The table below lists the change in volume per atom, density of states near the Fermi level, maximum atomic spin moment and distance to the site's neighbours of 12 point defects in crystals that contain cobalt. All values were calculated with PBEsol in VASP.

| crystal | crystal structure | defect | change in volume (%) | DOS within 0.4 eV of the Fermi level (states/eV per atom) | max. spin moment of an atom (μB) | mean distance to neighbours (Å) |
|---|---|---|---|---|---|---|
| AlFeCo2 | Heusler | Cr-doped, cell of 32 atoms | 0.1 | 0.5 | 2.704 | 2.444 |
| Fe3CoNiPt | P4mm | 8.33% Al | 0.4 | 0.9 | 2.760 | 2.589 |
| YCo5 | P6/mmm | 6.67% Cu | 0.4 | 1.4 | 1.474 | 2.414 |
| CoCu2Ag | Pmm2 | 12.5% Li | −1.3 | 0.8 | 1.528 | 2.578 |
| GaCo3 | P6_3/mmc | Ge-doped, cell of 24 atoms | −0.2 | 1.4 | 1.278 | 2.492 |
| CoRh | R-3m | Cu-doped, cell of 32 atoms | 0.3 | 1.4 | 1.756 | 2.608 |
| CoNiPt2 | Pmmm | 25% Al | 1.1 | 1.2 | 1.908 | 2.659 |
| Co2Pd | CdI2 type | 25% Ga, −1% biaxial strain in the (0001) plane | 1.0 | 0.9 | 1.750 | 2.565 |
| TiAlCoPt | Pmmm | 25% Ni | −1.6 | 0.9 | 0.648 | 2.641 |
| Fe5Co4Pd | P4/mmm | 12.5% Ru | 2.0 | 0.9 | 2.853 | 2.480 |
| Al9Co7 | Pm-3m | Zn-doped, cell of 32 atoms | −0.1 | 0.5 | 0.206 | 2.646 |
| Fe2Co2Ni7Pt | Pmm2 | 14.3% Cu | 0.8 | 1.0 | 2.822 | 2.520 |

Looking down the table, you will see that a larger change in volume per atom mostly comes with a larger maximum atomic spin moment, although not in every case. A case that breaks the pattern is Cr-doped AlFeCo2. Its maximum atomic spin moment of 2.704 μB is larger than the 1.750 μB of Co2Pd with 25% Ga, and yet its change in volume per atom, at 0.1 %, is smaller than the 1.0 % of Co2Pd with 25% Ga. At 2.0 %, Fe5Co4Pd with 12.5% Ru tops the table in change in volume per atom, while TiAlCoPt with 25% Ni sits at the bottom with −1.6 %. A mean change in volume per atom of −0.5 % is found for the 3 crystals that contain aluminium, against 0.5 % for the remaining ones.